Computed mean nearest-neighbour distance and density for a set of crystals of three elements

The table lists the mean nearest-neighbour distance and density of 13 crystals of three elements, calculated with rSCAN in VASP.

```
crystal,structure,mean nearest-neighbour distance (Å),density (g/cm³)
Si3GeC2,Cm,1.980,3.81
MgScCu2,Heusler,2.746,5.11
Ga2InAs3,P3m1,2.483,5.37
BaNi2As2,I4/mmm,2.557,6.71
YGa2N3,P-3m1,2.203,6.75
YIn2N3,P-3m1,2.363,7.53
Pb2SeS,C2/m,3.006,7.85
IrWO5,Amm2,1.891,8.25
Al2NiPt,Heusler,2.576,9.71
Al2CoOs,P4/mmm,2.536,10.03
InAuPd,half-Heusler,2.728,11.11
Ni2AuSn,Heusler,2.655,12.48
Ta3NbN4,C2,2.215,13.23
```

The data show no systematic dependence of mean nearest-neighbour distance on density.